The minimum optical phonon frequency and density of states near the Fermi level in the following table were computed in SIESTA 5.4.2 with PBE, for 6 crystals of space group Fd-3m.

| crystal | min. optical phonon at Γ (cm⁻¹) | DOS within 0.2 eV of the Fermi level (states/eV per atom) |
|---|---|---|
| LiAl | 275.88 | 0.18 |
| CdCu | 131.16 | 0.26 |
| LiCd | 114.90 | 0.33 |
| CdAg | 107.89 | 0.25 |
| ZnCd | 102.58 | 0.34 |
| MgCd | 93.18 | 0.37 |

Looking down the columns, the crystals with the higher minimum optical phonon frequency usually have the lower density of states near the Fermi level. Compare CdCu and CdAg: the minimum optical phonon frequency is higher for CdCu (131.16 cm⁻¹, against 107.89 cm⁻¹), but the density of states near the Fermi level is higher (0.26 states/eV per atom, against 0.25 states/eV per atom). LiAl has the highest minimum optical phonon frequency in the table, 275.88 cm⁻¹, and MgCd the lowest, 93.18 cm⁻¹.